The table below lists the distance to the site's neighbours and gap between filled and empty levels of 11 point defects in crystals that contain strontium, all of which I calculated with r2SCAN in the unnamed plane-wave code.

| crystal | crystal structure | defect | mean distance to neighbours (Å) | gap between filled and empty levels (eV) |
|---|---|---|---|---|
| SrGa2Te2Se2 | Cccm | Sb-doped, cell of 28 atoms | 2.625 | 0.7 |
| SrCl2 | fluorite | Hg-doped, cell of 48 atoms | 2.996 | 3.6 |
| SrAl4O7 | C2/c | Cd-doped, cell of 48 atoms | 2.148 | 0.7 |
| Sr2NbAlO6 | Fm-3m | Zn-doped, cell of 40 atoms | 1.986 | 0.0 |
| SrCu2SiS4 | I-42m | Ge-doped, cell of 32 atoms | 2.212 | 1.4 |
| SrCuAs | P6_3/mmc | Pb-doped, cell of 24 atoms | 2.785 | 0.0 |
| Ba3SrMo4O16 | P1 | N-doped, cell of 48 atoms | 1.839 | 1.2 |
| Sr4TaAlO8 | C2/m | 6.25% N | 2.054 | 1.3 |
| Sr2TiO4 | I4/mmm | Ta-doped, cell of 63 atoms | 1.974 | 0.0 |
| BaSrZr2O6 | I-42m | Ta-doped, cell of 40 atoms | 2.017 | 0.0 |
| SrCaTi2O6 | I-42m | Na-doped, cell of 40 atoms | 2.674 | 0.0 |

The distance to the site's neighbours ranges from 1.839 Å for N-doped Ba3SrMo4O16 to 2.996 Å for Hg-doped SrCl2. For these crystals, knowing the distance to the site's neighbours does not tell me much about the gap between filled and empty levels.